Using GPAW with PBE, densities of states near the Fermi level were computed for 9 crystals that contain silver, and these values make up the table below. Before these calculations, all structures were relaxed with a different method, PBEsol. Mean atomic masses need no calculation of this kind, since they follow from the formula.

```
crystal,mean atomic mass (u),DOS within 0.2 eV of the Fermi level (states/eV per atom)
LiAg2H6 (P321),25.4,0.123
Li4InAgGe2 (R-3m),49.5,0.315
CaNiAgP2 (I-4m2),53.7,0.262
LaAl3Ag2 (P6/mmm),72.6,0.299
Cu3Ag3Sn2 (Pmm2),94.0,0.272
Sc2HfNbAg4 (Pmm2),99.1,0.977
In3Ag2 (P-3m1),112.0,0.386
Ag3Pt (Cu3Au type),129.7,0.329
BaIn2AgIr (I4mm),133.4,0.577
```

Reading down the column, Sc2HfNbAg4 has the highest density of states near the Fermi level, 0.977 states/eV per atom, and LiAg2H6 the lowest, 0.123 states/eV per atom. As a rule, though not without exceptions, a higher density of states near the Fermi level goes together with a higher mean atomic mass in this table. Against the tendency, Li4InAgGe2 combines a higher density of states near the Fermi level than Cu3Ag3Sn2 (0.315 states/eV per atom against 0.272 states/eV per atom) with a mean atomic mass that is lower (49.5 u against 94.0 u).